Calculated lattice parameter a and density for crystals of space group Fm-3m that contain chlorine

Calculated here with MACE-MPA-0 in MACE 0.3.16: lattice parameter a and density of 10 crystals of space group Fm-3m that contain chlorine, one row per crystal. The mean atomic mass is not a calculated result but follows directly from the formula.

```
crystal     a (Å)  mean atomic mass (u)  density (g/cm³)
K3ScCl6     10.92                    37            1.914
Na6MnCl8    11.36                    32            2.162
Na2SnCl6     9.99                    42            2.511
Rb2MoCl6    10.36                    53            2.861
Cs2LiYCl6   10.65                    57            3.156
NaTlCl3     11.13                    67            3.212
Cs3TlCl6    11.72                    82            3.363
LiScAg2Cl6   9.80                    48            3.394
Cs2PtCl6    10.70                    75            3.655
Tl2SnCl6    10.23                    82            4.597
```

At the top of the range sits Tl2SnCl6, with a density of 4.597 g/cm³. K3ScCl6 is at the bottom with 1.914 g/cm³. Crystals with a higher density tend to have a higher mean atomic mass as well, though not in every case.

Not every pair follows the tendency. The density of LiScAg2Cl6 is higher than that of Cs2LiYCl6 (3.394 g/cm³ versus 3.156 g/cm³), while its mean atomic mass of 48 u is lower than the 57 u of Cs2LiYCl6. Heavier atoms, lower density: for Cs2LiYCl6 this comes from the larger volume per atom, 30.217 Å³ compared with 23.502 Å³ for LiScAg2Cl6. Those that contain thallium, 3 in number, average a density of 3.724 g/cm³. For the other crystals the mean is 2.808 g/cm³. Although Cs3TlCl6 and LiScAg2Cl6 hardly differ in density (3.363 g/cm³ versus 3.394 g/cm³), their mean atomic mass values, 82 u and 48 u, are clearly different.